Below are the density of states near the Fermi level and work function of 10 films with (111) faces, obtained from LDA calculations in Quantum ESPRESSO 7.5. Structural relaxation preceded these calculations and used PBEsol.

```
crystal        crystal structure                     film  DOS within 0.2 eV of the Fermi level (states/eV per atom)  work function (eV)
Rh3Ir2(111)                    –  11 Å, Ir at the surface                                                       1.33                5.87
Pd(111)                      fcc                   13.4 Å                                                       2.21                5.69
HfVIr6(111)                    –    9 Å, V at the surface                                                       1.14                5.41
Cu(111)                      fcc                   10.3 Å                                                       0.31                5.21
NiSi2(111)              fluorite                   15.6 Å                                                       0.33                4.76
Al2Au(111)          antifluorite                   13.9 Å                                                       0.44                4.48
Ta(111)                      bcc                   13.3 Å                                                       1.29                4.06
In(111)                      bcc                   10.7 Å                                                       0.53                4.05
Sc3In(111)                     –   8 Å, In at the surface                                                       1.68                3.96
Sc9InCd2(111)                  –   8 Å, Cd at the surface                                                       1.72                3.95
```

Ranked by work function, the crystals show no orderly sequence in density of states near the Fermi level.